# Calculated values: mean nearest-neighbour distance, layer spacing and interlayer binding energy of sheets that contain tellurium

Here are mean nearest-neighbour distance, layer spacing and interlayer binding energy of 7 sheets that contain tellurium. Every number comes from a PBE+D3(BJ) calculation in GPAW 26.7.0.

| crystal | form | mean nearest-neighbour distance (Å) | layer spacing (Å) | binding energy of the two layers (J/m²) |
|---|---|---|---|---|
| MnBi2Te4 | parallel, Te over Bi | 2.9624 | 13.81 | 0.3910 |
| SnSb2Te2Se2 | parallel, Te over Te | 2.9228 | 14.35 | 0.2575 |
| ZrTe2 | parallel, Te over Zr | 2.8880 | 6.88 | 0.4456 |
| ZrTeSe | turned 180°, Te over a hollow | 2.7614 | 6.48 | 0.4844 |
| GaInTe2 | turned 180°, Te over a hollow | 2.6918 | 8.43 | 0.3129 |
| NbTeSe | parallel, Se over Te | 2.6576 | 7.06 | 0.4047 |
| VTeSe | turned 180°, Se over V | 2.5524 | 6.44 | 0.5816 |

Crystals with a higher interlayer binding energy tend to have a smaller layer spacing, though not without exceptions. MnBi2Te4 goes against this: its interlayer binding energy is higher than that of GaInTe2 (0.3910 J/m² against 0.3129 J/m²), yet its layer spacing is larger (13.81 Å against 8.43 Å). The highest interlayer binding energy in the table belongs to VTeSe (0.5816 J/m²), the lowest to SnSb2Te2Se2 (0.2575 J/m²).